The density, formation energy and volume per atom of crystals of three elements as calculated

The table below lists the density, formation energy and volume per atom of 9 crystals of three elements, as I calculated them with PBEsol in VASP 6.6.1.

<table>
<tr><th>crystal</th><th>structure</th><th>density (g/cm³)</th><th>formation energy (eV/atom)</th><th>volume per atom (Å³)</th></tr>
<tr><td>La2Si2O7</td><td>P2_1/m</td><td>4.6</td><td>−3.301</td><td>14.6</td></tr>
<tr><td>Zn2Sn3S5</td><td>I4/mmm</td><td>5.1</td><td>−0.423</td><td>21.1</td></tr>
<tr><td>Al6RhIr5</td><td>P4/mmm</td><td>12.7</td><td>−0.970</td><td>13.3</td></tr>
<tr><td>ZnPbS2</td><td>Cm</td><td>5.8</td><td>−0.467</td><td>24.2</td></tr>
<tr><td>HfMoO4</td><td>Pc</td><td>8.7</td><td>−2.697</td><td>10.8</td></tr>
<tr><td>AlW2C</td><td>P6_3/mmc</td><td>12.9</td><td>−0.020</td><td>13.1</td></tr>
<tr><td>HfTiO4</td><td>P2/c</td><td>6.4</td><td>−3.388</td><td>12.6</td></tr>
<tr><td>ErZrC2</td><td>R-3m</td><td>8.6</td><td>−0.416</td><td>13.6</td></tr>
<tr><td>HfTi3Si4</td><td>Pmmn</td><td>6.0</td><td>−0.590</td><td>15.1</td></tr>
</table>

No crystal here has a volume per atom above that of ZnPbS2 (24.2 Å³) or below that of HfMoO4 (10.8 Å³). The density and the volume per atom tend to move in opposite directions, with some exceptions. The tendency does not hold for Al6RhIr5 and HfTiO4. The density of Al6RhIr5 is higher (12.7 g/cm³ against 6.4 g/cm³), but its volume per atom (13.3 Å³) is larger than that of HfTiO4 (12.6 Å³). Because the atoms of Al6RhIr5 weigh 102.16 u on average and those of HfTiO4 weigh 48.39 u, Al6RhIr5 ends up denser, even with more volume per atom. Averaged over the 3 crystals that contain oxygen, the volume per atom is 12.7 Å³. For the rest it is 16.7 Å³.